Crystals of space group P4/mmm: volume per atom, density and Fermi velocity

Below are 8 crystals of space group P4/mmm with their volume per atom, density and Fermi velocity. The values come from r2SCAN calculations in VASP 6.6.1. Unlike the other columns, the mean atomic mass comes directly from the formula.

<table>
<tr><th>crystal</th><th>volume per atom (Å³)</th><th>mean atomic mass (u)</th><th>density (g/cm³)</th><th>mean Fermi velocity (×10⁵ m/s)</th></tr>
<tr><td>MgCuPI</td><td>20.67</td><td>61</td><td>4.94</td><td>4.290</td></tr>
<tr><td>HfAlC2</td><td>11.39</td><td>57</td><td>8.37</td><td>4.447</td></tr>
<tr><td>YInP2</td><td>22.28</td><td>66</td><td>4.95</td><td>5.351</td></tr>
<tr><td>NbRh</td><td>15.63</td><td>98</td><td>10.40</td><td>6.326</td></tr>
<tr><td>CaCuO2</td><td>11.71</td><td>34</td><td>4.81</td><td>6.811</td></tr>
<tr><td>InHgO</td><td>19.42</td><td>110</td><td>9.45</td><td>7.855</td></tr>
<tr><td>TlAuAs2</td><td>23.38</td><td>138</td><td>9.79</td><td>8.549</td></tr>
<tr><td>In3Ag</td><td>23.22</td><td>113</td><td>8.09</td><td>10.512</td></tr>
</table>

In3Ag has the highest Fermi velocity in the table (10.512 ×10⁵ m/s) and MgCuPI the lowest (4.290 ×10⁵ m/s). There is a general tendency for the Fermi velocity to increase with the mean atomic mass. MgCuPI and CaCuO2 go against this: MgCuPI has the higher mean atomic mass (61 u against 34 u), yet its Fermi velocity is lower (4.290 ×10⁵ m/s against 6.811 ×10⁵ m/s).